For 17 crystals that contain manganese, the volume per atom and net spin moment per atom outside the frozen 4f shells given below were obtained from PBE calculations performed with VASP 6.6.1.

```
crystal	volume per atom (Å³)	net moment per atom, without frozen 4f (μB)
Er2Mn11Co6C3 (R-3m)	11.8	0.594
HoMn9Ge2 (I4_1/amd)	13.0	0.682
Er2Mn13Fe4 (R3m)	13.1	0.184
Tm2V6Mn2Fe9 (R-3m)	13.4	0.426
Sm2HfMn16 (R3m)	14.0	0.341
SmMn6Si2Ge4 (P6/mmm)	14.4	0.900
ErMn6Ge6 (P6/mmm)	14.5	0.000
Dy2MnIr5B2 (P4/mbm)	14.6	0.000
Ho2Mn12Sb3P4 (P-6)	14.8	1.250
La2TmMn9Ga6 (P6/mmm)	17.2	0.385
TmMnSi (Pnma)	17.8	0.000
Ho2YMn2Si3 (Cmcm)	19.0	0.000
Li4Nd6Mn12Pd (Im-3m)	19.7	1.647
Nd2Mn3Ge3Sn2 (Ibam)	20.1	0.169
HoMn4In4Sn2 (I-42m)	21.1	0.000
Pr2Mn2In (Cmce)	24.8	1.222
La3PrMnPt (I-4m2)	29.9	0.000
```

The volume per atom of Dy2MnIr5B2 (14.6 Å³) is close to that of Ho2Mn12Sb3P4 (14.8 Å³), whereas the net spin moment per atom outside the frozen 4f shells is clearly different, 0.000 μB against 1.250 μB. Within this set, the net spin moment per atom outside the frozen 4f shells does not vary in any consistent way with the volume per atom.